**The formation energy, density and volume per atom of crystals of space group Im-3m from calculations**

The table lists the formation energy, density and volume per atom of 16 crystals of space group Im-3m. We calculate all values with r2SCAN in VASP 6.6.1.

| crystal | formation energy (eV/atom) | density (g/cm³) | volume per atom (Å³) |
|---|---|---|---|
| Ta3NbAl12 | -0.23 | 6.37 | 15.64 |
| Ga4NiIr3 | -0.40 | 14.00 | 13.56 |
| NbAg7 | 0.40 | 9.99 | 17.62 |
| Cs3KAu4 | -0.34 | 6.82 | 37.31 |
| YAl3F12 | -3.96 | 2.99 | 13.80 |
| Zr4Ir7Ge6 | -0.86 | 12.97 | 16.16 |
| Zr4Pt7Ge6 | -0.76 | 12.51 | 16.92 |
| V3Sb7 | 0.02 | 7.66 | 21.78 |
| YAl4Ni3 | -0.04 | 5.20 | 14.88 |
| Ca12SiSn3O4 | -1.77 | 3.49 | 22.08 |
| TiNb3Al12 | -0.34 | 4.33 | 15.60 |
| Y3Al4Ni | -0.18 | 4.26 | 21.13 |
| ZrV3Rh12 | -0.49 | 11.02 | 13.93 |
| LiZn3Ag4 | -0.10 | 8.57 | 15.38 |
| Ta3NbRh12 | -0.62 | 13.41 | 14.48 |
| Au4Pt | 0.37 | 15.06 | 21.68 |

The highest density we find is that of Au4Pt, 15.06 g/cm³, and the lowest density is that of YAl3F12, 2.99 g/cm³. We find no clear connection between the density and the volume per atom of these crystals.

Dividing the mean atomic mass (in u) by the volume per atom (in Å³) gives the density once the result is multiplied by 1.6605 to convert it to g/cm³. Averaged over the 5 crystals that contain aluminium, the density is 4.63 g/cm³. For the remaining crystals, the mean is 10.50 g/cm³.